None of the values in this table are measured. The density of states near the Fermi level and density of these 21 crystals that contain cobalt come from PBEsol calculations carried out in CP2K 2026.2.

| crystal | structure | DOS within 0.2 eV of the Fermi level (states/eV per atom) | density (g/cm³) |
|---|---|---|---|
| Co2Ge | P6_3/mmc | 1.043 | 9.4 |
| SrCo2As2 | I4/mmm | 0.913 | 6.6 |
| TiCo | CsCl type | 0.879 | 7.0 |
| NbCoSi | P-62m | 0.838 | 7.6 |
| NbCo2Ir | P4/mmm | 0.823 | 13.1 |
| LaCo2SiGe | I4mm | 0.761 | 7.3 |
| CoNiSi | P3m1 | 0.739 | 7.7 |
| CoPdSi | P6_3/mmc | 0.610 | 8.8 |
| Al2CoCu | Heusler | 0.535 | 6.0 |
| YNbCoAu | Amm2 | 0.530 | 9.9 |
| Al6CoNiRu | P3m1 | 0.522 | 4.5 |
| FeCo2Si6 | P-3m1 | 0.511 | 5.0 |
| Co2PdPtSi2 | P-4m2 | 0.496 | 9.8 |
| CaCo2Ge2 | I4/mmm | 0.461 | 6.3 |
| Co3PtSi4 | R3 | 0.446 | 8.7 |
| CoReSi2 | P2_1 | 0.418 | 10.1 |
| CoPtSi2 | P2_1 | 0.411 | 10.3 |
| CoNiGe2 | Pmn2_1 | 0.359 | 8.2 |
| CoPdSi2 | Pmc2_1 | 0.283 | 7.1 |
| Al3CoCu | P3m1 | 0.269 | 4.8 |
| CoPd3Si4 | P4mm | 0.238 | 7.6 |

Sorting the table by density does not put the density of states near the Fermi level in any recognisable order. With 7.0 g/cm³ and 7.1 g/cm³, TiCo and CoPdSi2 are almost equal in density, yet the density of states near the Fermi level is 0.879 states/eV per atom for TiCo and 0.283 states/eV per atom for CoPdSi2. If we split the table, the 4 crystals that contain palladium average 0.407 states/eV per atom in density of states near the Fermi level, and the rest average 0.615 states/eV per atom. If we sort the table by density of states near the Fermi level, Co2Ge comes out on top with 1.043 states/eV per atom and CoPd3Si4 at the bottom with 0.238 states/eV per atom. Calculations of this kind do not show whether all of these crystals can be made. Some of them exist only on paper.